Calculated density, mean nearest-neighbour distance and band gap of crystals that contain oxygen

The 7 crystals that contain oxygen considered here were each calculated with PBE, using VASP, and their density, mean nearest-neighbour distance and band gap are collected in the table. Calculations of this kind do not establish whether all of these crystals can be made, and some of them exist only on paper.

```
crystal            density (g/cm³)  mean nearest-neighbour distance (Å)  band gap (eV)
Li2Ti3NbO8 (R-3m)            4.052                                2.018            0.0
NaNbO3 (Cmcm)                4.492                                2.094            1.8
LaCrFeO4 (R3m)               5.298                                2.027            0.0
VRuO4 (P-42_1m)              5.848                                1.919            0.0
Sn2CO2 (I-4m2)               6.194                                2.059            0.0
BaZr2PbO6 (I-42m)            6.982                                2.245            3.3
ZrHfNb2O8 (P2/m)             7.523                                2.174            0.0
```

Crystals with a larger mean nearest-neighbour distance tend to have a larger band gap as well, although the trend is not without exceptions. One departure from the trend concerns ZrHfNb2O8 and NaNbO3. With 2.174 Å against 2.094 Å, ZrHfNb2O8 has the larger mean nearest-neighbour distance, but its band gap (0.0 eV) is smaller than that of NaNbO3 (1.8 eV).